## Point defects in crystals that contain potassium: substitution energy and distance to the site's neighbours

The table below lists the calculated substitution energy and distance to the site's neighbours of 9 point defects in crystals that contain potassium, obtained with PET-OMAD-S in UPET.

| crystal | crystal structure | defect | substitution energy (eV) | mean distance to neighbours (Å) |
|---|---|---|---|---|
| KCu4As2 | R-3m | Si-doped, cell of 28 atoms | 0.5 | 2.433 |
| KAlTe2 | I4/mcm | Ge-doped, −2% biaxial strain in the (001) plane, cell of 32 atoms | 1.4 | 2.680 |
| KNbSe2 | P6_3/mmc | Br-doped, −2% biaxial strain in the (0001) plane, cell of 32 atoms | 0.8 | 2.689 |
| KGa3 | F222 | Pb-doped, cell of 24 atoms | 0.5 | 2.908 |
| KH | rock salt | Cs-doped, cell of 32 atoms | 0.2 | 2.962 |
| K4Na4AsPCl2 | Pm | Se-doped, cell of 24 atoms | 0.7 | 3.235 |
| KAu4Sn2 | I4/mcm | La-doped, cell of 28 atoms | −1.2 | 3.295 |
| KHg2 | Imma | La-doped, cell of 24 atoms | −0.3 | 3.695 |
| K2Ag8Te3Se3 | Pmm2 | Rb-doped, cell of 32 atoms | 0.0 | 3.914 |

As a rule, though not without exceptions, a larger distance to the site's neighbours goes with a lower substitution energy in this table. Br-doped KNbSe2 runs against this trend. Its distance to the site's neighbours is larger than that of Si-doped KCu4As2 (2.689 Å against 2.433 Å), yet its substitution energy is higher (0.8 eV against 0.5 eV). Reading down the column, Ge-doped KAlTe2 has the highest substitution energy, 1.4 eV, and La-doped KAu4Sn2 the lowest, −1.2 eV.

We treat the defects as neutral and take their energies for exchange of atoms with the pure elements.